Calculated distance to the site's neighbours and maximum gap near the Fermi level: point defects in crystals that contain tellurium

The table below lists the distance to the site's neighbours and maximum gap near the Fermi level of 16 point defects in crystals that contain tellurium, calculated with r2SCAN in VASP 6.6.1.

```
crystal     crystal structure                             defect  mean distance to neighbours (Å)  max. gap near the Fermi level (eV)
PbTe                rock salt         Ag-doped, cell of 32 atoms                            3.150                                0.98
GeSb2Te4                    –  Bi-doped, sheet, cell of 28 atoms                            3.134                                0.50
CdPbTeS                   R3m         Bi-doped, cell of 28 atoms                            3.054                                0.56
Ge2TeSe                   R3m         Bi-doped, cell of 28 atoms                            2.995                                0.40
Pb4TeSe2S                Pmmm          P-doped, cell of 32 atoms                            2.945                                0.35
Sb4Te3Se3                   –  Ge-doped, sheet, cell of 20 atoms                            2.927                                0.75
ZnTe                   P6_422         Hg-doped, cell of 24 atoms                            2.844                                0.74
ZnCdTeSe                 Pmm2                           12.5% In                            2.798                                0.81
WTe2                        –                      25% Ta, sheet                            2.784                                0.60
LiGaTe2                 I-42d         Ge-doped, cell of 40 atoms                            2.746                                0.92
PbPTe3                      –  Se-doped, sheet, cell of 30 atoms                            2.736                                0.45
Cd2TeSe                   R3m         Au-doped, cell of 28 atoms                            2.677                                0.36
GaAgTe2                 I-42d         Al-doped, cell of 32 atoms                            2.635                                0.81
Hf2Sn2TeS7                 Cm         Sc-doped, cell of 24 atoms                            2.586                                0.22
Cu3TeS3Cl                 R3m         Br-doped, cell of 32 atoms                            2.566                                1.05
ZnCdTe2                  P3m1                           12.5% As                            2.477                                1.23
```

The maximum gap near the Fermi level and the distance to the site's neighbours vary here without any evident relation to each other. The 4 crystals that contain lead have a mean distance to the site's neighbours of 2.971 Å, the others one of 2.764 Å.